# Calculated ionisation energy, minimum direct gap and electron affinity of sheets that contain sulfur

This table contains 8 sheets that contain sulfur together with their ionisation energy, minimum direct gap and electron affinity, each calculated with SCAN as implemented in VASP 6.6.1. All crystal structures were relaxed beforehand with r2SCAN+D3(BJ).

| crystal | form | ionisation energy (eV) | minimum direct gap (eV) | electron affinity (eV) |
|---|---|---|---|---|
| Bi2Sb2Te5S | single layer | 5.17 | 1.0 | 4.44 |
| Bi2S3 | parallel, S over Bi | 6.40 | 1.1 | 5.30 |
| Zr2PtSnS8 | single layer | 6.71 | 1.3 | 5.42 |
| HfPt2S6 | 2 layers | 6.35 | 1.7 | 4.72 |
| W2MoS6 | single layer | 6.02 | 1.8 | 4.22 |
| WS2 | single layer | 5.92 | 1.9 | 4.00 |
| In2SeS | single layer | 6.38 | 2.1 | 4.32 |
| Sb2S2O | single layer | 5.56 | 2.2 | 3.38 |

With some exceptions, the crystals with a larger minimum direct gap are those with a smaller electron affinity. Zr2PtSnS8 and Bi2Sb2Te5S do not follow this trend. Zr2PtSnS8 has the larger minimum direct gap (1.3 eV against 1.0 eV), but its electron affinity is larger (5.42 eV against 4.44 eV). Of the crystals in the table, Sb2S2O has the largest minimum direct gap (2.2 eV) and Bi2Sb2Te5S the smallest minimum direct gap (1.0 eV).